Below are calculated minimum direct gap, effective hole mass and effective electron mass for 12 crystals of three elements. The calculations used PBEsol and ran in GPAW. A separate method, PBE, was used earlier to relax the crystal structures. The mean atomic mass is not a calculated result. It follows directly from each formula.

| crystal | structure | minimum direct gap (eV) | mean atomic mass (u) | hole mass (mₑ) | electron mass (mₑ) |
|---|---|---|---|---|---|
| ScIn5N6 | Cm | 0.33 | 58.6 | 0.2 | 0.1 |
| SiSnC2 | P-4m2 | 1.96 | 42.7 | 0.4 | 0.3 |
| GaAlN2 | P-4m2 | 2.69 | 31.2 | 0.5 | 0.2 |
| ScInN2 | P4/nmm | 0.58 | 46.9 | 0.5 | 0.3 |
| Li2HCl | P4/mbm | 2.88 | 12.6 | 0.7 | 0.5 |
| CsAg3O2 | P-3m1 | 1.45 | 81.4 | 0.7 | 1.4 |
| ScAlO3 | R3m | 4.27 | 24.0 | 0.9 | 1.5 |
| ZnBe3O4 | Amm2 | 3.43 | 19.6 | 1.3 | 0.5 |
| Si3GeO8 | C2 | 4.64 | 23.7 | 2.3 | 0.6 |
| YGa2N3 | P3m1 | 1.46 | 45.1 | 2.4 | 0.2 |
| CaCO3 | R-3c | 5.09 | 20.0 | 2.6 | 1.7 |
| Rb4SeS4 | P-43m | 1.45 | 61.0 | 6.9 | 1.9 |

The mean atomic mass and the minimum direct gap tend to move in opposite directions. Where the mean atomic mass is higher, the minimum direct gap is usually smaller. The tendency does not hold for Si3GeO8 and Li2HCl. With 23.7 u against 12.6 u, Si3GeO8 has the higher mean atomic mass, but with 4.64 eV against 2.88 eV, its minimum direct gap is larger. On average, the minimum direct gap is 3.78 eV for the 5 crystals that contain oxygen, and 1.62 eV for the others. The minimum direct gap ranges from 0.33 eV for ScIn5N6 up to 5.09 eV for CaCO3.